## Surface energy, mean nearest-neighbour distance and density of states near the Fermi level of films with (110) faces

Calculations with r2SCAN in VASP give the surface energy, mean nearest-neighbour distance and density of states near the Fermi level of the 13 films with (110) faces shown in the table.

| crystal | crystal structure | film | surface energy (J/m²) | mean nearest-neighbour distance (Å) | DOS within 0.2 eV of the Fermi level (states/eV per atom) |
|---|---|---|---|---|---|
| NbO(110) | Pm-3m | 3.9 Å | 2.892 | 1.9974 | 0.780 |
| LaB6(110) | Pm-3m | 11.7 Å | 2.888 | 1.8657 | 0.197 |
| TiMoN(110) | I4_1md | 7.4 Å | 2.876 | 1.9879 | 0.777 |
| NiRu(110) | P4/mmm | 5.4 Å | 2.797 | 2.5168 | 1.506 |
| TaO2(110) | I4_1/amd | 7.1 Å | 2.049 | 1.9167 | 0.098 |
| Hf2Ni3Si4(110) | Cmce | 7.2 Å | 2.040 | 2.3583 | 0.453 |
| Zr2Cu(110) | I4/mmm | 4.5 Å | 1.784 | 2.6190 | 1.417 |
| ZrHf2CN2(110) | I4mm | 6.8 Å | 1.698 | 2.2189 | 0.216 |
| Th(110) | fcc | 5.3 Å | 1.324 | 3.4462 | 1.837 |
| ZrAu2(110) | I4/mmm | 5.0 Å | 1.153 | 2.8560 | 0.481 |
| Ag5Au4(110) | I4/mmm | 18.3 Å | 0.945 | 2.8833 | 0.245 |
| GaFe(110) | CsCl type | 8.1 Å | 0.652 | 2.6038 | 0.555 |
| KHg2(110) | Imma | 6.5 Å | 0.314 | 3.2060 | 0.545 |

The surface energy ranges from 0.314 J/m² for KHg2(110) to 2.892 J/m² for NbO(110). As a rule, though not without exception, a crystal with a larger mean nearest-neighbour distance has a lower surface energy. The trend does not hold for every pair. Th(110) has the larger mean nearest-neighbour distance (3.4462 Å against 2.6038 Å), yet its surface energy is higher than that of GaFe(110) (1.324 J/m² against 0.652 J/m²).